Poisson's ratio, Grüneisen parameter and mean nearest-neighbour distance in a set of crystals of space group Pm-3m

Here I report calculated Poisson's ratio, Grüneisen parameter and mean nearest-neighbour distance for 9 crystals of space group Pm-3m. All values come from PBEsol calculations carried out in VASP.

| crystal | Poisson's ratio | Grüneisen parameter at 300 K | mean nearest-neighbour distance (Å) |
|---|---|---|---|
| Ag4BrCl3 | 0.4264 | 2.464 | 2.7537 |
| KNa3F4 | 0.2530 | 1.915 | 2.4367 |
| KNa3I4 | 0.2808 | 1.887 | 3.2938 |
| KNa3Cl4 | 0.2642 | 1.859 | 2.9053 |
| KNa3Br4 | 0.2716 | 1.839 | 3.0621 |
| LaY3S4 | 0.3043 | 1.839 | 2.7788 |
| La3PbTe4 | 0.3266 | 1.741 | 3.2123 |
| K4Br3Cl | 0.2745 | 1.658 | 3.2437 |
| Rb3KBr4 | 0.2854 | 1.638 | 3.3921 |

The Grüneisen parameter ranges from 1.638 for Rb3KBr4 to 2.464 for Ag4BrCl3. A larger Grüneisen parameter mostly goes along with a smaller mean nearest-neighbour distance in this set.

An exception is found for KNa3I4 and KNa3Br4: the Grüneisen parameter of KNa3I4 is larger (1.887 against 1.839), yet its mean nearest-neighbour distance is larger (3.2938 Å against 3.0621 Å). The 6 crystals that contain potassium have a mean Grüneisen parameter of 1.799, against 2.015 for the rest.